**Computed distance to the site's neighbours and density of states near the Fermi level of selected point defects in crystals that contain sodium**

This entry collects calculated values of the distance to the site's neighbours and density of states near the Fermi level for 11 point defects in crystals that contain sodium. All calculations were carried out in VASP at the PBE level.

\begin{tabular}{lrrrr}
\hline
crystal & crystal structure & defect & mean distance to neighbours (Å) & DOS within 0.4 eV of the Fermi level (states/eV per atom) \\
\hline
NaBi & P4/mmm & 25\% Ge & 3.44 & 0.34 \\
NaHg & Cmcm & 12.5\% Cd & 3.44 & 0.38 \\
NaAg2 & cubic Laves & In-doped, cell of 24 atoms & 3.34 & 0.31 \\
NaPt2 & cubic Laves & Sr-doped, cell of 24 atoms & 3.23 & 0.38 \\
NaLiPt4 & F-43m & Pb-doped, cell of 24 atoms & 3.19 & 0.38 \\
Na4ZnFe3As4 & Pmm2 & 25\% Pb & 2.77 & 0.61 \\
NaFeAs & P4/nmm & Hf-doped, cell of 24 atoms & 2.77 & 0.68 \\
NaAu2 & cubic Laves & 25\% Pt & 2.76 & 0.29 \\
NaMnP & P4/nmm & 25\% S & 2.31 & 0.59 \\
NaTiO2 & R-3m & 25\% Hf & 2.12 & 0.49 \\
Na3InO2 & Pmmm & Cd-doped, cell of 24 atoms & 2.02 & 0.22 \\
\hline
\end{tabular}

The values of the density of states near the Fermi level and of the distance to the site's neighbours appear largely unrelated in the present selection.